Computed ionisation energy and band gap of films that contain potassium

The values in the table were obtained from r2SCAN calculations in GPAW and cover the ionisation energy and band gap of 13 films that contain potassium.

```
crystal,crystal structure,film,ionisation energy (eV),band gap (eV)
KBrO3(11-20),R3m,5.9 Å,6.915,4.9
KCdSb(100),P4/nmm,14.4 Å,3.338,0.7
KHF2(100),I4/mcm,8.2 Å,8.591,7.7
KAsF6(11-20),R-3,7.4 Å,10.103,6.6
KIO3(11-20),R3m,12.3 Å,6.205,3.4
KAgBr2(10-10),P-3m1,3.7 Å,5.569,2.9
K2HBrO(100),P2_1/m,19.0 Å,4.690,4.0
KYS2(11-20),R-3m,6.1 Å,4.463,2.2
KNaTe(001),Pnma,13.9 Å,3.627,2.4
CsK2I3(001),–,"12 Å, K at the surface",5.929,4.2
RbKS3(100),Cmc2_1,11.0 Å,4.787,1.7
K2Te(111),antifluorite,19.0 Å,3.647,2.6
KMgBi(100),P4/nmm,9.7 Å,3.534,0.9
```

KAsF6(11-20) gave the highest ionisation energy of all the crystals listed (10.103 eV), and KCdSb(100) gave the lowest ionisation energy (3.338 eV). A higher ionisation energy tended to go with a larger band gap in this set. Comparing RbKS3(100) with K2Te(111) went against the tendency: the ionisation energy of RbKS3(100) was higher (4.787 eV against 3.647 eV), yet its band gap was smaller (1.7 eV against 2.6 eV).